The table lists the density and formation energy of 18 crystals that contain bismuth, calculated with PBEsol in GPAW. No calculation is involved in the mean atomic mass, which is determined by the formula.

```
crystal      structure  density (g/cm³)  formation energy (eV/atom)  mean atomic mass (u)
HgBi2             Fmmm           11.636                      0.0379                   206
InAu10Bi            C2           17.275                     -0.0422                   191
SnBi3             R-3m            9.741                      0.0268                   186
CsBi2      cubic Laves            8.185                     -0.3287                   184
Zr4GeBi7            Pm           10.559                     -0.3807                   158
AuBiSeO            R3m           10.891                     -0.2599                   125
Li3Sn2Bi2         C2/m            6.929                     -0.2108                    97
AgBi2S3Cl       P2_1/m            6.918                     -0.4658                    94
GeBi2S4          I-4m2            6.137                     -0.2684                    88
Li3Zn2Bi2         C2/m            6.851                     -0.2954                    81
Cu3BiS3            R-3            6.516                     -0.2243                    71
BiF3          P6_3/mmc            8.636                     -2.3822                    66
SrBiAsS6          P312            4.126                     -0.3225                    63
ScBiO3             R3m            6.962                     -2.3939                    60
BiVO4             P2/m            7.064                     -1.6506                    54
KLaTiBiO6        F-43m            6.431                     -2.2678                    53
AlBiO4             I-4            4.258                     -1.4771                    50
Sc2AlBiO6           R3            6.106                     -2.7827                    42
```

As a rule, though with exceptions, the crystals with a higher mean atomic mass also have a higher formation energy. The tendency does not hold for Zr4GeBi7 and Cu3BiS3. Although Zr4GeBi7 has the higher mean atomic mass, 158 u compared with 71 u, its formation energy of -0.3807 eV/atom is lower than the -0.2243 eV/atom of Cu3BiS3. The highest formation energy in the table belongs to HgBi2, at 0.0379 eV/atom. The lowest formation energy belongs to Sc2AlBiO6, at -2.7827 eV/atom.